Calculated maximum atomic spin moment and density of states near the Fermi level of crystals that contain cobalt

The table gives maximum atomic spin moment and density of states near the Fermi level for 6 crystals that contain cobalt, calculated with WC in FLEUR. Geometries come from an earlier relaxation with PBEsol. Unlike the other columns, mean atomic mass follows from the formula alone.

| crystal | mean atomic mass (u) | max. spin moment of an atom (μB) | DOS within 0.2 eV of the Fermi level (states/eV per atom) |
|---|---|---|---|
| CoRu2Sn (Heusler) | 95 | 1.80 | 1.6 |
| Co2Rh (I4/mcm) | 74 | 1.78 | 1.2 |
| CoSn (CsCl type) | 89 | 0.61 | 1.0 |
| Co6Cu (R-3m) | 60 | 1.65 | 1.0 |
| CoCu3 (Pmm2) | 62 | 1.44 | 0.8 |
| AlCoPt (P3m1) | 94 | 0.55 | 0.8 |

The maximum atomic spin moment ranges from 0.55 μB for AlCoPt to 1.80 μB for CoRu2Sn. As a rule, though with exceptions, a crystal with a larger maximum atomic spin moment here also has a higher density of states near the Fermi level. One exception: CoCu3 has a larger maximum atomic spin moment than CoSn, 1.44 μB against 0.61 μB, but a lower density of states near the Fermi level, 0.8 states/eV per atom against 1.0 states/eV per atom.